### Results on maximum gap near the Fermi level and maximum atomic spin moment for point defects in crystals that contain oxygen

This report covers 9 point defects in crystals that contain oxygen. Their maximum gap near the Fermi level and maximum atomic spin moment were obtained from LDA calculations carried out in VASP and are given in the following table. Prior to these calculations, the crystal structures had been relaxed with PBE.

```
crystal    crystal structure                        defect  max. gap near the Fermi level (eV)  max. spin moment of an atom (μB)
Al4GeO8                 C2/m                      12.5% Zn                                 3.3                             0.173
HfTiGe2O8              I-4m2    Ga-doped, cell of 24 atoms                                 2.8                             0.092
LiNbO3                   R-3    Pb-doped, cell of 40 atoms                                 2.6                             0.312
BaO2                  I4/mmm  Ba vacancy, cell of 23 atoms                                 2.2                             0.291
PbTiO3                  P4mm    Bi-doped, cell of 30 atoms                                 1.7                             0.208
ZrHf3O8                   P1     P-doped, cell of 24 atoms                                 1.7                             0.299
HfTiPb2O6               P4mm    In-doped, cell of 30 atoms                                 0.9                             0.370
AlInCdO4                 R3m  Al vacancy, cell of 27 atoms                                 0.8                             0.415
HfSn3O8                 P2/m                       6.25% N                                 0.5                             0.575
```

Where the maximum gap near the Fermi level is larger, the maximum atomic spin moment is usually smaller. Pb-doped LiNbO3 and Bi-doped PbTiO3 form an exception: the larger maximum gap near the Fermi level belongs to Pb-doped LiNbO3 (2.6 eV, compared with 1.7 eV), whereas its maximum atomic spin moment (0.312 μB) is larger than that of Bi-doped PbTiO3 (0.208 μB). Taking separately the 3 crystals that contain titanium, one obtains a mean maximum atomic spin moment of 0.223 μB. The other crystals give a mean of 0.344 μB.